Crystals of space group Cmm2: calculated density, minimum direct gap and mean nearest-neighbour distance

Listed here are 7 crystals of space group Cmm2 together with their density, minimum direct gap and mean nearest-neighbour distance, as calculated in CP2K at the PBE level. The mean atomic mass is not a calculated result but follows directly from the formula.

| crystal | density (g/cm³) | minimum direct gap (eV) | mean atomic mass (u) | mean nearest-neighbour distance (Å) |
|---|---|---|---|---|
| HfSi2GeO8 | 6.26 | 2.26 | 36 | 1.8328 |
| TiSiSn2O8 | 5.56 | 1.87 | 37 | 1.9043 |
| TaCu3Se2S2 | 5.45 | 2.17 | 74 | 2.3695 |
| Zn3CdTe2S2 | 4.95 | 0.63 | 78 | 2.5056 |
| ZrSi2GeO8 | 4.92 | 2.02 | 29 | 1.8363 |
| Al2In2SbP3 | 4.01 | 0.38 | 62 | 2.4998 |
| Si7Ge | 2.54 | 0.55 | 34 | 2.3690 |

HfSi2GeO8 has the largest minimum direct gap in the table, at 2.26 eV, while Al2In2SbP3 has the smallest, at 0.38 eV. As a rule, though not always, a larger minimum direct gap comes with a higher density.

TaCu3Se2S2 does not follow this pattern: its minimum direct gap is larger than that of TiSiSn2O8 (2.17 eV against 1.87 eV), yet its density is lower (5.45 g/cm³ against 5.56 g/cm³). Averaged over the 3 crystals that contain oxygen, the minimum direct gap is 2.05 eV, compared with 0.93 eV for the others. PBE usually gives volumes slightly larger than measured, and so densities slightly too low.